Calculated band gaps for crystals that contain barium

The table lists the band gaps of 7 crystals that contain barium, calculated with PBEsol in GPAW 26.7.0. Before the present calculations, each structure was relaxed with r2SCAN. The column for mean atomic mass is derived from the formula of each crystal and involves no calculation. Band gaps calculated with PBEsol are usually smaller than measured ones.

| crystal | structure | band gap (eV) | mean atomic mass (u) |
|---|---|---|---|
| Ba2SnO4 | I4/mmm | 2.72 | 65.3 |
| Ba2NbBiO6 | I4/m | 2.07 | 67.3 |
| Ba2Cu2CS | P-6m2 | 0.00 | 74.3 |
| BaPH | R3m | 0.62 | 56.4 |
| BaSr2Ti3O9 | P-3m1 | 1.79 | 40.0 |
| Ba2Ag2CS | P-6m2 | 0.00 | 89.1 |
| Ba2Au2CS | P-6m2 | 0.00 | 118.8 |

A mean band gap of 2.19 eV is found for the 3 crystals that contain oxygen. The other crystals average 0.15 eV. In general, a higher mean atomic mass goes with a smaller band gap in this table. The tendency does not hold for Ba2SnO4 and BaSr2Ti3O9. Although Ba2SnO4 has a higher mean atomic mass (65.3 u against 40.0 u), its band gap is larger (2.72 eV against 1.79 eV).